## Calculated mean nearest-neighbour distance and surface energy of films with (111) faces

Calculations with PET-MAD-S 1.6 in UPET supplied the mean nearest-neighbour distance and surface energy shown below for 13 films with (111) faces.

```
crystal,crystal structure,film,mean nearest-neighbour distance (Å),surface energy (J/m²)
CuAu3(111),Cu3Au type,6.9 Å,2.7797,0.973
Zr3Al(111),Cu3Au type,7.5 Å,3.0053,1.789
ScIn3(111),Cu3Au type,7.7 Å,3.1240,0.756
Ir3Mo(111),Cu3Au type,4.4 Å,2.5482,2.522
CoSi2(111),fluorite,12.3 Å,2.2870,1.504
InPd3(111),Cu3Au type,9.1 Å,2.7952,1.289
Ni3Si(111),Cu3Au type,4.0 Å,2.3877,2.163
Ag(111),fcc,7.2 Å,2.8986,0.940
Cu3Pt(111),Cu3Au type,8.6 Å,2.5727,1.701
YIn3(111),Cu3Au type,7.9 Å,3.2039,0.834
Mo(111),bcc,9.9 Å,2.5625,3.235
Nb(111),bcc,4.8 Å,2.5421,2.621
Ir(111),fcc,6.7 Å,2.6571,2.464
```

The surface energy and the mean nearest-neighbour distance broadly move in opposite directions: where the former is higher, the latter is usually smaller. The tendency does not hold for Mo(111) and CoSi2(111). With a surface energy of 3.235 J/m², Mo(111) exceeds CoSi2(111) (1.504 J/m²), while its mean nearest-neighbour distance of 2.5625 Å is larger than the 2.2870 Å of CoSi2(111). Zr3Al(111) and CuAu3(111) also depart from the tendency: Zr3Al(111) has the higher surface energy (1.789 J/m² against 0.973 J/m²), yet its mean nearest-neighbour distance of 3.0053 Å is larger than the 2.7797 Å of CuAu3(111). The surface energy ranges from 0.756 J/m² for ScIn3(111) to 3.235 J/m² for Mo(111).